Films that contain mercury compared by ionisation energy, band gap and electron affinity

We calculated the ionisation energy, band gap and electron affinity of 11 films that contain mercury with HSEsol, running the calculations in VASP 6.6.1. The table gathers the results. The structures used here were relaxed beforehand with PBEsol, another method.

| crystal | crystal structure | film | ionisation energy (eV) | band gap (eV) | electron affinity (eV) |
|---|---|---|---|---|---|
| HgTe(110) | zinc blende | 13.8 Å | 5.297 | 0.819 | 4.5 |
| Zn3Hg3Te2Se4(100) | – | 11 Å, Te at the surface | 5.337 | 1.169 | 4.2 |
| Hg2TeSe(11-20) | R3m | 6.7 Å | 5.581 | 1.327 | 4.3 |
| ZnHg2Te2Se(100) | Imm2 | 8.8 Å | 5.571 | 1.382 | 4.2 |
| ZnHgSe2(100) | – | 11 Å, Se at the surface | 6.072 | 1.661 | 4.4 |
| Cd2HgTe2Se(11-20) | P3m1 | 6.8 Å | 5.757 | 1.895 | 3.9 |
| ZnHgSeS(11-20) | P3m1 | 8.0 Å | 6.261 | 2.131 | 4.1 |
| Zn2Hg2SeS3(11-20) | – | 8 Å, Se at the surface | 6.355 | 2.294 | 4.1 |
| Zn2Hg2TeS3(11-20) | – | 8 Å, Te at the surface | 6.016 | 2.313 | 3.7 |
| ZnHgS2(11-20) | P3m1 | 7.9 Å | 6.588 | 2.483 | 4.1 |
| HgCdTe2(100) | Pmn2_1 | 4.6 Å | 5.888 | 2.601 | 3.3 |

There is a tendency here, though not a strict law. A larger band gap generally goes with a higher ionisation energy. HgCdTe2(100) and ZnHgSeS(11-20) run against this tendency. HgCdTe2(100) has the larger band gap of the two (2.601 eV and 2.131 eV), while its ionisation energy is lower (5.888 eV and 6.261 eV).

Averaged over the 7 crystals that contain tellurium, the ionisation energy is 5.635 eV, compared with 6.319 eV for the remaining crystals. For ionisation energy, the table runs from 5.297 eV for HgTe(110) up to 6.588 eV for ZnHgS2(11-20).